# Table of formation energy and volume per atom for crystals of space group P4_2/mnm that contain antimony

What follows is a table of formation energy and volume per atom for 7 crystals of space group P4_2/mnm that contain antimony, computed with VASP at the PBE level. The mean atomic mass listed here follows from the formula and is therefore independent of the calculations.

\begin{tabular}{lrrr}
\hline
crystal & mean atomic mass (u) & formation energy (eV/atom) & volume per atom (Å³) \\
\hline
CoPb3Sb & 160.46 & 0.09 & 25.9 \\
NiSn3Sb & 107.32 & -0.05 & 23.6 \\
PrFe4Sb2 & 86.83 & -0.16 & 18.2 \\
YCo4Sb2 & 81.17 & -0.23 & 16.3 \\
ZrFe4Sb2 & 79.73 & -0.10 & 16.0 \\
ScNi4Sb2 & 74.75 & -0.37 & 15.5 \\
MgSb2O6 & 40.42 & -1.77 & 11.6 \\
\hline
\end{tabular}

- The formation energy ranges from -1.77 eV/atom for MgSb2O6 up to 0.09 eV/atom for CoPb3Sb.
- A higher formation energy mostly goes together with a higher mean atomic mass in this set, with some exceptions.
- One departure from this trend is ZrFe4Sb2: its formation energy of -0.10 eV/atom is higher than that of PrFe4Sb2 (-0.16 eV/atom), yet its mean atomic mass, 79.73 u, is lower than the 86.83 u of PrFe4Sb2.